**Calculated volume per atom, minimum direct gap and minimum optical phonon frequency for crystals of space group R-3m that contain tellurium**

This brief collects calculated values of volume per atom, minimum direct gap and minimum optical phonon frequency for 6 crystals of space group R-3m that contain tellurium. All calculations were done with rev-vdW-DF2 in VASP 6.6.1.

```
crystal,volume per atom (Å³),minimum direct gap (eV),min. optical phonon at Γ (cm⁻¹)
P2Te2Se,24.279,0.385,60.9
MgTe,33.040,1.997,60.0
As2Te2Se,26.563,0.292,52.9
AlSiTe,27.227,1.174,43.9
BeTe,23.324,2.685,37.6
ZnTe,28.079,0.749,25.2
```

Across these entries, the volume per atom and the minimum optical phonon frequency vary without an evident pattern between them. The volume per atom is largest for MgTe and smallest for BeTe, with values of 33.040 Å³ and 23.324 Å³.